### Computed change in volume per atom, substitution energy and distance to the site's neighbours for tellurium-doped crystals

For 12 tellurium-doped crystals, the table lists change in volume per atom, substitution energy and distance to the site's neighbours. These are calculated values, obtained with PET-OMat-S+D3(BJ) in UPET 0.3.1.

| crystal | crystal structure | defect | change in volume (%) | substitution energy (eV) | mean distance to neighbours (Å) |
|---|---|---|---|---|---|
| YIO | P4/nmm | Te-doped, cell of 24 atoms | 2.13 | 1.9 | 3.765 |
| RbKIBr | P4/mmm | Te-doped, cell of 32 atoms | 0.58 | 2.5 | 3.415 |
| InAs | wurtzite | Te-doped, cell of 36 atoms | 1.65 | -0.1 | 2.888 |
| ZrHfSnSe6 | P3m1 | Te-doped, cell of 36 atoms | 0.89 | 0.8 | 2.870 |
| ZrHf2Se6 | C2/m | Te-doped, cell of 54 atoms | 0.60 | 0.8 | 2.864 |
| HfSeS | P3m1 | Te-doped, cell of 36 atoms | 2.11 | 1.4 | 2.862 |
| Hf3SeS5 | P3m1 | Te-doped, cell of 36 atoms | 2.05 | 1.5 | 2.858 |
| GaInSb2 | P1 | Te-doped, cell of 36 atoms | 0.66 | -0.2 | 2.853 |
| MgZnCdS3 | P3m1 | Te-doped, cell of 24 atoms | 3.52 | 1.4 | 2.774 |
| MgCdI2Br2 | Pmm2 | Te-doped, cell of 24 atoms | -1.01 | 1.9 | 2.745 |
| Al2Ga4Sb5As | P3m1 | Te-doped, cell of 48 atoms | 0.24 | -0.1 | 2.740 |
| CdHgBr4 | P-4m2 | Te-doped, +0.75% biaxial strain in the (001) plane, cell of 24 atoms | 0.14 | 1.7 | 2.698 |

Te-doped RbKIBr has the highest substitution energy in the table, at 2.5 eV, and Te-doped GaInSb2 the lowest, at -0.2 eV. As far as this table goes, knowing the distance to the site's neighbours of a crystal tells you little about its substitution energy. Averaged over the 3 crystals that contain iodine, the substitution energy is 2.1 eV. For the others it is 0.8 eV.

These are neutral defects, and the energies are for atoms swapped with the pure elements.